## Values of lattice parameter a, density of states near the Fermi level, formation energy and Fermi velocity for a set of crystals with the Heusler structure that contain indium

Below are the lattice parameter a, density of states near the Fermi level, formation energy and Fermi velocity of 8 crystals with the Heusler structure that contain indium, all calculated with PBE in VASP.

\begin{tabular}{lrrrr}
\hline
crystal & a (Å) & DOS within 0.2 eV of the Fermi level (states/eV per atom) & formation energy (eV/atom) & mean Fermi velocity (×10⁵ m/s) \\
\hline
Sr2SmIn & 8.4835 & 3.433 & -0.09 & 0.68 \\
Ca2NdIn & 8.0484 & 2.358 & -0.11 & 1.20 \\
Sr2LaIn & 8.4899 & 1.572 & 0.03 & 2.27 \\
Sr2LuIn & 8.3116 & 0.556 & 0.00 & 3.75 \\
InAuPd2 & 6.5027 & 0.393 & -0.40 & 8.80 \\
LuInAg2 & 6.9369 & 0.358 & -0.31 & 7.70 \\
YInCu2 & 6.6565 & 0.356 & -0.33 & 6.75 \\
LiIn2Pd & 6.6412 & 0.278 & -0.45 & 10.42 \\
\hline
\end{tabular}

Broadly speaking, a crystal with a higher formation energy also has a larger lattice parameter a, but the pattern is not strict. Sr2LuIn doesn't follow this. Its formation energy is higher than that of Sr2SmIn (0.00 eV/atom against -0.09 eV/atom), yet its lattice parameter a, 8.3116 Å, is smaller than the 8.4835 Å of Sr2SmIn.